# Table of band gap, ionisation energy, electron affinity and surface energy for films with (10-10) faces

Below are 13 films with (10-10) faces, each with its band gap, ionisation energy, electron affinity and surface energy as calculated with PBEsol in SIESTA 5.4.2.

```
crystal,crystal structure,film,band gap (eV),ionisation energy (eV),electron affinity (eV),surface energy (J/m²)
BaCl2(10-10),P-62m,20.7 Å,4.72,6.6,1.9,0.396
RbZnBr3(10-10),P6_3/mmc,6.4 Å,3.59,5.5,1.9,0.113
MgO(10-10),wurtzite,11.4 Å,2.85,5.2,2.4,1.531
ZnS(10-10),wurtzite,6.6 Å,2.76,6.1,3.3,0.539
Rb2LiRhCl6(10-10),P-3m1,11.9 Å,1.63,5.0,3.4,0.174
HgTe(10-10),P3_221,5.2 Å,0.50,4.3,3.8,0.629
GaAs(10-10),wurtzite,10.3 Å,1.06,4.9,3.8,0.614
AlP(10-10),wurtzite,16.8 Å,1.70,5.6,3.9,0.905
SnPb2Te2Se(10-10),P-3m1,11.5 Å,0.32,4.3,4.0,0.503
CdTe(10-10),P3_121,9.1 Å,0.67,5.0,4.3,0.457
ZnO(10-10),wurtzite,11.2 Å,1.11,5.7,4.6,1.257
InN(10-10),wurtzite,9.3 Å,0.49,5.3,4.8,1.342
GaInO3(10-10),P6_3/mmc,5.7 Å,1.21,6.3,5.1,0.973
```

Crystals with a higher ionisation energy mostly have a larger band gap too. MgO(10-10) and ZnO(10-10) are one counterexample. The ionisation energy of ZnO(10-10) (5.7 eV) is higher than that of MgO(10-10) (5.2 eV), but the band gap of ZnO(10-10) (1.11 eV) is smaller than that of MgO(10-10) (2.85 eV). The same thing happens with GaInO3(10-10) and RbZnBr3(10-10). The ionisation energy of GaInO3(10-10) is higher (6.3 eV against 5.5 eV), but its band gap, 1.21 eV, is smaller than that of RbZnBr3(10-10), which is 3.59 eV.